Formation energy, volume per atom and shear modulus for a set of crystals that contain indium

Listed below are 17 crystals that contain indium together with their formation energy, volume per atom and shear modulus, as calculated in UPET 0.3.1 at the PET-MAD-S 1.6 level.

| crystal | structure | formation energy (eV/atom) | volume per atom (Å³) | shear modulus (GPa) |
|---|---|---|---|---|
| YSc3InN5 | Cm | -1.698 | 12.3 | 125.01 |
| GaIn2N3 | Imm2 | -0.269 | 14.1 | 68.42 |
| Nb6InPb | Pm-3 | -0.026 | 19.0 | 51.69 |
| Al2In2Se5S | C2 | -0.792 | 22.5 | 29.24 |
| AlIn5SbAs3N2 | P1 | -0.194 | 23.3 | 31.04 |
| GaInB2Sb4 | Cm | 0.260 | 24.4 | 36.82 |
| GaIn4P5 | Imm2 | -0.391 | 24.5 | 33.95 |
| AlGaInAs3 | Imm2 | -0.465 | 24.6 | 34.68 |
| ScAlIn4As5N | P3m1 | -0.427 | 25.1 | 14.58 |
| Al3InSb2P2 | Cm | -0.382 | 26.0 | 32.03 |
| InCd2SbS4Br2 | Cm | -0.747 | 27.0 | 11.52 |
| AlIn5SbAs3P2 | Cm | -0.362 | 27.4 | 27.96 |
| AlInTe2 | R-3m | -0.397 | 28.6 | 21.68 |
| Ga2In2Sb3P | Fmm2 | -0.240 | 29.4 | 26.74 |
| BaInPt | P-6m2 | -0.789 | 29.9 | 11.64 |
| Al3GaInSb5 | Imm2 | -0.244 | 30.5 | 25.04 |
| GaIn5Sb6 | Cm | -0.232 | 33.9 | 21.86 |

There is a tendency, rather than a strict rule, for a larger volume per atom to accompany a lower shear modulus. The trend does not hold for Al3GaInSb5 and InCd2SbS4Br2. Although the volume per atom of Al3GaInSb5 is larger (30.5 Å³ against 27.0 Å³), its shear modulus of 25.04 GPa is higher than the 11.52 GPa of InCd2SbS4Br2. A further exception is AlGaInAs3, which has a larger volume per atom than Al2In2Se5S (24.6 Å³ compared with 22.5 Å³) but a higher shear modulus (34.68 GPa compared with 29.24 GPa). Of the crystals in the table, 4 contain nitrogen. Their shear modulus averages 59.76 GPa, against 28.07 GPa for the others.